# Crystals that contain magnesium, calculated volume per atom and minimum direct gap

Calculations with TM in VASP 6.6.1 were carried out for 9 crystals that contain magnesium. The table lists the resulting volume per atom and minimum direct gap. The mean atomic mass was not a result of the calculations. It followed from the chemical formula.

```
crystal             volume per atom (Å³)  mean atomic mass (u)  minimum direct gap (eV)
MgS (wurtzite)                      22.4                 28.18                    3.693
MgO (wurtzite)                      11.8                 20.15                    3.409
MgO (P4_2/mnm)                      12.4                 20.15                    3.408
MgTe (rock salt)                    25.6                 75.95                    2.514
MgTe (NiAs type)                    25.6                 75.95                    2.443
Mg3CdTe4 (P-43m)                    33.4                 86.97                    2.187
Mg2GaAgTe4 (I-42m)                  31.5                 92.08                    1.562
Mg3HgTe4 (P-43m)                    33.5                 97.99                    1.448
Mg3Sb2 (P-3m1)                      25.5                 63.29                    1.324
```

A higher mean atomic mass mostly went together with a smaller minimum direct gap. The trend did not hold for Mg3CdTe4 compared with Mg3Sb2. Although Mg3CdTe4 had the higher mean atomic mass (86.97 u versus 63.29 u), its minimum direct gap (2.187 eV) was larger than that of Mg3Sb2 (1.324 eV). Of the entries, 5 contain tellurium. Their mean minimum direct gap was 2.031 eV, against 2.958 eV for the others.